Table of Poisson's ratio, elastic constant C44, elastic constant C11 and formation energy for crystals of space group F-43m that contain cobalt

We calculate the Poisson's ratio, elastic constant C44, elastic constant C11 and formation energy of 6 crystals of space group F-43m that contain cobalt with PBEsol, using GPAW 26.7.0, and collect the results in the table below.

```
crystal   Poisson's ratio  C44 (GPa)  C11 (GPa)  formation energy (eV/atom)
HfInFeCo           0.2674     110.95     301.43                     −0.2333
ZrInFeCo           0.2757      99.37     288.45                     −0.2212
AlCoNiRu           0.3492     156.74     244.59                     −0.1459
TiAlFeCo           0.2347     134.90     386.68                     −0.6085
TiInFeCo           0.2858     104.80     305.67                     −0.2335
Fe2CoGe            0.3314     137.64     285.08                     −0.1937
```

The elastic constant C11 and the formation energy put the crystals in strictly opposite orders. The series TiInFeCo −0.2335 eV/atom, ZrInFeCo −0.2212 eV/atom, HfInFeCo −0.2333 eV/atom replaces one element by the next one down its group, yet the formation energy follows no steady trend. AlCoNiRu shows the highest formation energy in the table, at −0.1459 eV/atom, while TiAlFeCo has the lowest, at −0.6085 eV/atom.